We calculated the minimum optical phonon frequency, transverse speed of sound, mean nearest-neighbour distance and formation energy of 6 crystals of three elements. The method was r2SCAN, and the runs were done in VASP.

```
crystal	min. optical phonon at Γ (cm⁻¹)	transverse speed of sound (km/s)	mean nearest-neighbour distance (Å)	formation energy (eV/atom)
VAlO4 (Cmcm)	187.00	4.54	1.739	-2.8767
CaMg2Bi2 (P-3m1)	58.64	2.15	2.996	-0.7021
In2AsP (R3m)	49.33	2.48	2.581	-0.3755
Ga3SbAs2 (P3m1)	48.54	2.75	2.491	-0.3467
HfTaGe2 (P4/mmm)	61.11	2.50	2.649	-0.2981
Ga4Sb3P (P-43m)	63.46	2.72	2.510	-0.2512
```

Now compare the mean nearest-neighbour distance with the transverse speed of sound. Crystals whose mean nearest-neighbour distance is larger mostly have a lower transverse speed of sound. This is a tendency, not a strict rule. Not every pair follows this. For HfTaGe2, the mean nearest-neighbour distance is 2.649 Å, above the 2.581 Å of In2AsP. But the transverse speed of sound of HfTaGe2 is 2.50 km/s, which is higher than the 2.48 km/s of In2AsP.